The table below lists the calculated effective electron mass and maximum zone-centre phonon frequency without LO shift of 12 crystals that contain oxygen, obtained with r2SCAN in the unnamed code.

```
crystal     structure  electron mass (mₑ)  max. phonon at Γ, no LO shift (cm⁻¹)
HfSi2SnO8       I-4m2                 0.4                                  1018
K2WO4            C2/m                 0.6                                   942
Si3GeO8          Immm                 0.4                                   938
MgMoO4         I4_1/a                 1.4                                   875
HfTi3O8         P-42m                 2.2                                   795
YAlO3            Imma                 0.8                                   777
SrHf2PbO6        P4mm                 0.5                                   769
BaLiLuTeO6      F-43m                 0.4                                   765
Ba2ZrTiO6        P4mm                 0.7                                   755
ScInO3            R32                 0.4                                   627
SrZn2O3          Immm                 0.3                                   586
SrAg2O2      I4_1/amd                 0.9                                   538
```

The maximum zone-centre phonon frequency without LO shift ranges from 538 cm⁻¹ for SrAg2O2 up to 1018 cm⁻¹ for HfSi2SnO8. Plotted against each other, effective electron mass and maximum zone-centre phonon frequency without LO shift would show no clear trend in this table. The 3 crystals that contain strontium have a mean maximum zone-centre phonon frequency without LO shift of 631 cm⁻¹. The others average 832 cm⁻¹.